Table of longitudinal speed of sound and electronic permittivity for crystals of space group Pm-3m

This table covers 14 crystals of space group Pm-3m. For each it gives longitudinal speed of sound and electronic permittivity, as calculated with PBEsol using VASP 6.6.1.

```
crystal,longitudinal speed of sound (km/s),electronic relative permittivity
NaLi3H4,8.6,4.0
Li8SO3,8.1,3.4
NaLi3Cl4,5.3,2.9
Ba3SrF8,4.6,2.4
BaCd3F8,4.5,2.8
Li8Te3S,4.3,4.9
CsNa3F4,4.2,2.1
Sr4Te3Se,3.8,6.1
CsNa3Cl4,3.7,2.5
Hg3PbF8,3.6,4.0
Cs3KF4,3.2,2.3
Cs3LiBr4,2.5,2.7
Rb3LiI4,2.4,3.1
CsK3I4,2.4,2.9
```

At 6.1, the electronic permittivity of Sr4Te3Se is the highest here. The electronic permittivity of CsNa3F4, 2.1, is the lowest. No clear link between electronic permittivity and longitudinal speed of sound appears in these data. Crystals that contain caesium, 5 of them, have a mean electronic permittivity of 2.5. The remaining ones have a mean of 3.7.